Computed outward shift of the neighbours and defect formation energy of selected point defects in crystals that contain silicon

The table below gives the outward shift of the neighbours and defect formation energy of 11 point defects in crystals that contain silicon. All values were calculated with PET-OMAD-S in UPET.

<table>
<tr><th>crystal</th><th>crystal structure</th><th>defect</th><th>mean outward shift of neighbours (Å)</th><th>defect formation energy (eV)</th></tr>
<tr><td>LaRu2Si2</td><td>I4/mmm</td><td>Si-on-Ru antisite, cell of 25 atoms</td><td>0.099</td><td>1.076</td></tr>
<tr><td>Si5SnC6</td><td>Cm</td><td>C vacancy (site 3 of 6), cell of 35 atoms</td><td>0.054</td><td>3.000</td></tr>
<tr><td>PdRuSi4</td><td>R-3m</td><td>Pd-on-Ru antisite, cell of 24 atoms</td><td>0.047</td><td>0.097</td></tr>
<tr><td>NiSi</td><td>Pnma</td><td>Si-on-Ni antisite, cell of 32 atoms</td><td>0.046</td><td>1.202</td></tr>
<tr><td>TaSi3SnC3</td><td>Pmm2</td><td>Sn vacancy, cell of 31 atoms</td><td>-0.011</td><td>2.900</td></tr>
<tr><td>Ti2SiGe</td><td>C2/m</td><td>Ge vacancy, cell of 31 atoms</td><td>-0.034</td><td>2.127</td></tr>
<tr><td>Al8Si3C3</td><td>Cm</td><td>C vacancy (site 3 of 3), cell of 27 atoms</td><td>-0.044</td><td>1.084</td></tr>
<tr><td>BaSc4Si3</td><td>P4/mmm</td><td>Sc vacancy, cell of 31 atoms</td><td>-0.046</td><td>1.984</td></tr>
<tr><td>Si2GeC</td><td>R3m</td><td>Ge vacancy, cell of 27 atoms</td><td>-0.368</td><td>-0.782</td></tr>
<tr><td>Si5Sn3</td><td>P3m1</td><td>Sn vacancy (next to 1 Si and 3 Sn), cell of 31 atoms</td><td>-0.508</td><td>0.061</td></tr>
<tr><td>Si</td><td>C2/m</td><td>Si vacancy (site 4 of 4), cell of 31 atoms</td><td>-0.519</td><td>2.530</td></tr>
</table>

Sorting the crystals by outward shift of the neighbours does not bring the defect formation energy into any recognisable order. The defect formation energy ranges from -0.782 eV for the Ge vacancy in Si2GeC to 3.000 eV for the C vacancy in Si5SnC6. Defect energies are given for neutral defects, where atoms are taken from or given to the pure elements.